The distance to the site's neighbours and change in volume per atom given here for 13 point defects in crystals that contain tantalum are results of MACE-MPA-0 calculations run in MACE.

| crystal | crystal structure | defect | mean distance to neighbours (Å) | change in volume (%) |
|---|---|---|---|---|
| TaCr3CN3 | P3m1 | Si-doped, cell of 32 atoms | 2.3633 | 2.4 |
| TiTa3Mo4 | Cmm2 | 12.5% Hf | 3.0284 | 2.2 |
| TaVC | P3m1 | Cl-doped, cell of 27 atoms | 2.3463 | 2.2 |
| TaNbP2 | Cm | 8.33% Ge | 2.5749 | 1.3 |
| TiTaO4 | I4_1md | Mn-doped, cell of 36 atoms | 2.1710 | 1.3 |
| Ta3NbN4 | Pmm2 | Zr-doped, cell of 32 atoms | 2.2748 | 0.7 |
| Hf2Ta3C5 | I4/mmm | 10% O | 2.2905 | 0.5 |
| Ta3Nb2VC3 | P3m1 | Sc-doped, cell of 36 atoms | 2.2541 | 0.4 |
| TaSi2 | P6_422 | Ni-doped, cell of 27 atoms | 2.8193 | −0.1 |
| TaNb5As3P3 | Cm | 11.1% Si | 2.5935 | −0.1 |
| TaNbC2 | P-6m2 | O-doped, cell of 32 atoms | 2.2176 | −0.2 |
| Hf2Ta2VC5 | R3m | 20% N | 2.2776 | −1.1 |
| Ba2TaBiO6 | R-3 | K-doped, cell of 30 atoms | 3.0354 | −1.3 |

In this set, the change in volume per atom does not follow the distance to the site's neighbours in any clear way. With a distance to the site's neighbours of 3.0284 Å, TiTa3Mo4 with 12.5% Hf is close to K-doped Ba2TaBiO6 at 3.0354 Å. The change in volume per atom of TiTa3Mo4 with 12.5% Hf, 2.2 %, differs clearly from the −1.3 % of K-doped Ba2TaBiO6.